Results for crystals of three elements: band gaps

For 15 crystals of three elements, the band gaps were calculated with evGW@r2SCAN using VASP 6.6.1. The results are collected in the following table. All calculations used structures that had previously been relaxed with r2SCAN. Mean atomic masses are also listed. They follow from the formula of each crystal rather than from the calculations.

| crystal | structure | mean atomic mass (u) | band gap (eV) |
|---|---|---|---|
| BaTiF6 | R-3m | 37.40 | 10.794 |
| RbReO4 | I4_1/a | 55.95 | 8.389 |
| MgZnS2 | R3m | 38.45 | 4.527 |
| Ti3GeO8 | Pmmm | 28.69 | 3.759 |
| ZnBeSe2 | Pmn2_1 | 58.08 | 3.642 |
| MgZnSe2 | R3m | 61.91 | 3.489 |
| GeSn3O8 | Pmmm | 46.40 | 3.406 |
| AlAgS2 | P6_3/mmc | 49.74 | 3.053 |
| AlAuS2 | P6_3/mmc | 72.02 | 2.800 |
| AlCuS2 | P6_3/mmc | 38.66 | 2.612 |
| CaWSe4 | I4_1/a | 89.97 | 1.706 |
| Al3As2N | I-4m2 | 40.80 | 1.309 |
| Ga3InAs4 | P-43m | 77.96 | 1.062 |
| HgPb3S4 | P-43m | 118.80 | 0.929 |
| TaCu3Se4 | P-43m | 85.93 | 0.798 |

The data suggest an inverse link between band gap and mean atomic mass, in the sense that a lower mean atomic mass is mostly found together with a larger band gap. The trend does not hold for all pairs. The band gap of ZnBeSe2 is larger than that of AlCuS2 (3.642 eV against 2.612 eV), but its mean atomic mass is higher (58.08 u against 38.66 u).

Among the entries, BaTiF6 has the largest band gap, at 10.794 eV, and TaCu3Se4 has the smallest band gap, at 0.798 eV. The sequence AlCuS2 2.612 eV, AlAgS2 3.053 eV, AlAuS2 2.800 eV follows one element down its group while the other elements stay the same. Over this sequence the band gap changes direction rather than rising or falling throughout.